# Computed change in volume per atom and distance to the site's neighbours in point defects in crystals that contain selenium

Below are 7 point defects in crystals that contain selenium. Their change in volume per atom and distance to the site's neighbours come from PBE+D3(BJ) calculations run in GPAW 26.7.0.

```
crystal,crystal structure,defect,change in volume (%),mean distance to neighbours (Å)
NbW3Se8,Pmm2,"Mo-doped, cell of 24 atoms",-0.1,2.54
W4Te3Se5,P3m1,20% P,-1.4,2.40
NbMo3Se8,Pmm2,"Te-doped, cell of 24 atoms",1.3,2.70
InSe,P-6m2,"Pb-doped, +1.5% biaxial strain in the (0001) plane, cell of 32 atoms",0.4,2.86
MoSeS,P-6m2,25% P,-1.3,2.44
GaIn3TeSe3,P3m1,8.33% Si,-0.9,2.44
Ga4Se3S,P3m1,16.7% I,1.6,2.89
```

Crystals with a larger distance to the site's neighbours mostly have a larger change in volume per atom as well, though not in every case. This does not hold for Pb-doped InSe against Te-doped NbMo3Se8. With 2.86 Å its distance to the site's neighbours is larger than the 2.70 Å of Te-doped NbMo3Se8, but its change in volume per atom is smaller: 0.4 % compared with 1.3 %. The largest change in volume per atom in the set belongs to Ga4Se3S with 16.7% I at 1.6 %, the smallest to W4Te3Se5 with 20% P at -1.4 %.